## The minimum optical phonon frequency, mean nearest-neighbour distance and elastic constant C12 of crystals that contain aluminium

Calculations with EAM in LAMMPS give the minimum optical phonon frequency, mean nearest-neighbour distance and elastic constant C12 of the 12 crystals that contain aluminium listed below.

```
crystal          structure  min. optical phonon at Γ (cm⁻¹)  mean nearest-neighbour distance (Å)  C12 (GPa)
Al5CoNi4              P4/m                           130.99                               2.4405      89.94
Al2CoNi             I4/mmm                           166.68                               2.4574      61.18
Al2Pt         antifluorite                           214.78                               2.5438     112.25
Al2Cu3Ag3             R-3m                            53.99                               2.5944      89.14
Al4CoNi2Pt          I4/mmm                           −88.52                               2.5990     111.66
Al4NiPt               I422                            51.52                               2.6050      59.17
Al2NiPt            Heusler                           127.95                               2.6147     126.06
AlPtW6                Pm-3                           108.18                               2.6285     167.85
Al2Cu2Au3Pd2          P3m1                            31.36                               2.6439      99.91
AlCu3Ag                R3m                            49.93                               2.6554      86.09
Al7Ag                P-6m2                            32.60                               2.8346      76.84
Al5Ag2                R-3m                            44.24                               2.8589      69.22
```

In this table, the elastic constant C12 and the minimum optical phonon frequency show no clear relation.

Read the negative frequencies in this table as imaginary ones. An imaginary phonon frequency signals that the structure is not stable in its present form.